Calculated transverse speed of sound, shear modulus and longitudinal speed of sound of crystals of three elements

The table lists the transverse speed of sound, shear modulus and longitudinal speed of sound of 15 crystals of three elements, which we calculate with SevenNet-0 in SevenNet 0.13.0.

| crystal | structure | transverse speed of sound (km/s) | shear modulus (GPa) | longitudinal speed of sound (km/s) |
|---|---|---|---|---|
| Sn2SeS | R-3m | 1.872 | 19.18 | 3.744 |
| LiCuSi | P-62m | 2.501 | 24.66 | 5.407 |
| SrPbO3 | Imma | 2.388 | 41.93 | 4.632 |
| SrZrC4 | C2/m | 2.595 | 29.63 | 5.598 |
| AlCoCu2 | P-3m1 | 2.583 | 47.72 | 5.535 |
| In3SbAs2 | P3m1 | 1.586 | 13.44 | 3.269 |
| V3MoO8 | Cm | 2.759 | 31.28 | 6.215 |
| Fe3Co2Ni7 | P-4m2 | 2.404 | 50.33 | 5.137 |
| NbSiC2 | Cm | 2.530 | 33.13 | 6.875 |
| ZrWC | P3m1 | 2.483 | 67.11 | 5.535 |
| ScTaO4 | Pc | 3.279 | 77.06 | 5.804 |
| In4BiAs3 | P-43m | 1.498 | 12.93 | 3.177 |
| HfVB2 | P4/mmm | 3.367 | 96.10 | 6.290 |
| TiCrC | P3m1 | 3.895 | 81.59 | 6.606 |
| ZrNiSn | half-Heusler | 1.985 | 30.05 | 4.529 |

Of all entries, NbSiC2 shows the highest longitudinal speed of sound (6.875 km/s) and In4BiAs3 the lowest longitudinal speed of sound (3.177 km/s). We see longitudinal speed of sound and transverse speed of sound move together in most rows: a crystal with a higher longitudinal speed of sound usually has a higher transverse speed of sound.

NbSiC2 and ScTaO4 go against this tendency: NbSiC2 has the higher longitudinal speed of sound (6.875 km/s against 5.804 km/s), yet its transverse speed of sound is lower, 2.530 km/s against 3.279 km/s. We split the table into the 4 crystals that contain carbon and the others. The mean longitudinal speed of sound is 6.154 km/s for the first group and 4.885 km/s for the second.